I ran PET-MAD-S 1.6 calculations in UPET 0.3.1 on 16 point defects in crystals that contain indium to get their outward shift of the neighbours, defect formation energy and maximum shift of a host atom. The table gives the results.

```
crystal      crystal structure                                                       defect  mean outward shift of neighbours (Å)  defect formation energy (eV)  max. shift of a host atom (Å)
GaIn3SbP3                  R3m                                 Ga vacancy, cell of 31 atoms                                -0.497                           2.3                          2.171
Ga2In2As3P                Pmm2                   As vacancy (site 1 of 3), cell of 31 atoms                                -0.020                           2.7                          0.486
In4Te3                    R-3m            In-on-Te antisite (site 2 of 2), cell of 28 atoms                                -0.069                           1.7                          0.240
AlIn3SbAs3                 R3m                          Sb-on-Al antisite, cell of 32 atoms                                 0.193                           2.1                          0.221
GaIn3Sb3P                 Pmm2                           Sb-on-P antisite, cell of 32 atoms                                 0.193                           0.0                          0.211
InCuSe2                  I-42d                          In-on-Cu antisite, cell of 32 atoms                                 0.199                           0.9                          0.200
YIn3N4                   Pm-3m                                 In vacancy, cell of 31 atoms                                 0.184                           4.4                          0.197
GaIn4Sb3P2                 R3m   In-on-P antisite (next to 1 Ga and 3 In), cell of 30 atoms                                 0.144                           2.1                          0.185
AlIn5As6                    Cm            Al-on-As antisite (site 1 of 6), cell of 36 atoms                                 0.033                           2.9                          0.177
Al3In2P5                   R3m            Al-on-In antisite (site 1 of 2), cell of 30 atoms                                -0.142                          -0.9                          0.155
AlGaIn2Sb4                 R3m                          In-on-Ga antisite, cell of 32 atoms                                 0.111                          -0.1                          0.146
In3AsP2                  P-3m1          In vacancy (next to 3 As and 3 P), cell of 23 atoms                                 0.078                           2.5                          0.110
Hf2InC                P6_3/mmc                                 Hf vacancy, cell of 31 atoms                                 0.104                           4.3                          0.104
AlGaInAs3                 P3m1  Al-on-As antisite (next to 3 Al and 1 Ga), cell of 24 atoms                                 0.060                           3.6                          0.096
Li3In                   I4/mmm                                 In vacancy, cell of 31 atoms                                 0.037                           0.3                          0.086
Al2Ga9InN12                 Cm            Al-on-Ga antisite (site 4 of 6), cell of 24 atoms                                -0.050                          -1.9                          0.056
```

Knowing the defect formation energy of a crystal in this table tells me little about its maximum shift of a host atom. In this set the maximum shift of a host atom is smallest for the Al-on-Ga antisite in Al2Ga9InN12 (0.056 Å) and largest for the Ga vacancy in GaIn3SbP3 (2.171 Å). I treat the defects as neutral and give their energies for atoms exchanged with the pure elements.